Calculated effective electron mass and band gap of crystals that contain sulfur

For 6 crystals that contain sulfur, we calculated the effective electron mass and band gap with LDA in SIESTA, and the results are collected in the table below. All calculations were performed on structures relaxed beforehand with PBE+D3(BJ).

```
crystal	electron mass (mₑ)	band gap (eV)
Pd3P2S8 (P-3m1)	0.98	1.32
Mo4Te3Se2S3 (Pm)	0.54	0.56
WMoSe2S2 (P3m1)	0.52	0.68
W2TeS3 (Imm2)	0.43	0.72
Pt2Sn2SeS7 (P3m1)	0.36	0.36
Sn4Se3S5 (P3m1)	0.31	0.47
```

The band gap ranges from 0.36 eV for Pt2Sn2SeS7 to 1.32 eV for Pd3P2S8. Across the table, effective electron mass and band gap broadly rise together. Exceptions do occur. Mo4Te3Se2S3 has a larger effective electron mass than W2TeS3 (0.54 mₑ against 0.43 mₑ), yet its band gap is smaller (0.56 eV against 0.72 eV).

Calculations with LDA usually underestimate band gaps relative to measurement.